Films with (001) faces: ionisation energy, surface energy, minimum direct gap and electron affinity

Using VASP with PBEsol, ionisation energy, surface energy, minimum direct gap and electron affinity were computed for 8 films with (001) faces, and these values make up the table below.

```
crystal      crystal structure    film  ionisation energy (eV)  surface energy (J/m²)  minimum direct gap (eV)  electron affinity (eV)
BaGeO3(001)         P2_12_12_1   6.4 Å                   5.343                    0.4                    3.641                   1.702
MgF2(001)               rutile  10.7 Å                   7.802                    1.1                    6.081                   1.721
RbCl(001)            rock salt   9.8 Å                   6.045                    0.1                    4.796                   1.250
SrZrO3(001)               Pnma   8.6 Å                   5.831                    1.2                    3.549                   2.282
MgWO4(001)                P2/c   9.9 Å                   7.190                    1.2                    3.308                   4.017
Zr2N2O(001)               Pnma   4.2 Å                   4.326                    2.3                    1.134                   3.337
NaSbO2(001)               C2/c   4.4 Å                   4.938                    0.4                    2.422                   2.516
ZrNF(001)               P2_1/c  10.6 Å                   3.032                    2.1                    1.566                   1.466
```

The surface energy ranges from 0.1 J/m² for RbCl(001) up to 2.3 J/m² for Zr2N2O(001). If the rows are compared pairwise, the one with the larger minimum direct gap usually has the lower surface energy. Compare SrZrO3(001) with NaSbO2(001). With 3.549 eV against 2.422 eV, SrZrO3(001) has the larger minimum direct gap, and still its surface energy is higher: 1.2 J/m² against 0.4 J/m².